### Crystals of space group R3 that contain oxygen: band gap and maximum atomic spin moment

Here are 9 crystals of space group R3 that contain oxygen, each with its band gap and maximum atomic spin moment. The numbers come from calculations with PBE, run in Quantum ESPRESSO 7.5. These calculations start from structures relaxed with PBEsol.

| crystal | band gap (eV) | max. spin moment of an atom (μB) |
|---|---|---|
| TiMnCo2O6 | 0.000 | 2.390 |
| TiAl2BiO6 | 0.000 | 0.667 |
| HfTiFeNiO6 | 0.000 | 3.460 |
| MnFe2BiO6 | 0.000 | 3.528 |
| TiAl3O6 | 0.000 | 0.673 |
| Ti2FeNiO6 | 0.000 | 3.502 |
| AlFe2BiO6 | 0.591 | 3.485 |
| TiMnNi2O6 | 0.780 | 2.123 |
| ScAlFe2O6 | 0.856 | 3.453 |

Knowing the band gap of a crystal here says little about its maximum atomic spin moment.